The table holds densities for 11 crystals of space group P3m1. The values come from r2SCAN calculations run in the unnamed plane-wave code. The mean atomic mass column follows directly from each formula.

| crystal | density (g/cm³) | mean atomic mass (u) |
|---|---|---|
| In2AsN | 6.16 | 79.64 |
| In3BiSb2 | 6.07 | 132.83 |
| AlGa7N8 | 5.78 | 39.19 |
| Ga3Sb2P | 5.17 | 80.61 |
| Mg3BiSb | 4.96 | 80.73 |
| Ga4AsP3 | 4.45 | 55.84 |
| ZrSeS | 4.42 | 67.42 |
| ZnS | 4.08 | 48.72 |
| TiSeS | 4.05 | 52.97 |
| GaAl3N4 | 4.03 | 25.84 |
| BC5 | 3.29 | 11.81 |

On the whole, sorting by mean atomic mass also sorts by density, with some departures. An exception: ZrSeS, with mean atomic mass 67.42 u, has a density of 4.42 g/cm³, while AlGa7N8, with mean atomic mass 39.19 u, has 5.78 g/cm³. So ZrSeS has the higher mean atomic mass, but its density is lower. Why is ZrSeS less dense than AlGa7N8 despite heavier atoms? Its volume per atom is larger (25.3 Å³ against 11.3 Å³), and this accounts for the difference. Mg3BiSb has a higher mean atomic mass than In2AsN (80.73 u against 79.64 u), yet a lower density (4.96 g/cm³ against 6.16 g/cm³). This pair is a further exception. Density is mean atomic mass over volume per atom. For Mg3BiSb the heavier atoms are outweighed by the larger volume per atom (27.0 Å³ against 21.5 Å³), so Mg3BiSb is less dense than In2AsN. The 3 crystals that contain antimony have a mean density of 5.40 g/cm³, the others one of 4.53 g/cm³. Of all entries, In2AsN has the highest density, at 6.16 g/cm³, and BC5 the lowest, at 3.29 g/cm³.